# Crystals that contain nickel: density and formation energy

For 8 crystals that contain nickel, the density and formation energy below were computed with PW91 using SIESTA 5.4.2.

| crystal | density (g/cm³) | formation energy (eV/atom) |
|---|---|---|
| Ni3Cu3Sn2 (R-3m) | 9.06 | 0.004 |
| Ga4NiCu4Au (P4mm) | 9.21 | −0.012 |
| Ni3Pt (Cmmm) | 12.55 | −0.028 |
| Ga4NiCu4Pt (P4mm) | 9.49 | −0.112 |
| Ga4NiCu4Pd (P4mm) | 8.46 | −0.118 |
| Ni2Pd2Si3Ge (Pm) | 7.11 | −0.419 |
| ZrCoNi2Si4 (Pm) | 5.80 | −0.444 |
| Al2NiCu (P4/mmm) | 5.74 | −0.454 |

The density mostly rises with the formation energy: a higher formation energy tends to come with a higher density. The trend fails for Ni3Cu3Sn2 against Ni3Pt. With the higher formation energy (0.004 eV/atom against −0.028 eV/atom), Ni3Cu3Sn2 has the lower density (9.06 g/cm³ against 12.55 g/cm³).

For the 3 crystals that contain gallium, the formation energy averages −0.081 eV/atom. For the others it averages −0.268 eV/atom. Of all entries, Ni3Cu3Sn2 has the highest formation energy, at 0.004 eV/atom, while Al2NiCu has the lowest, at −0.454 eV/atom.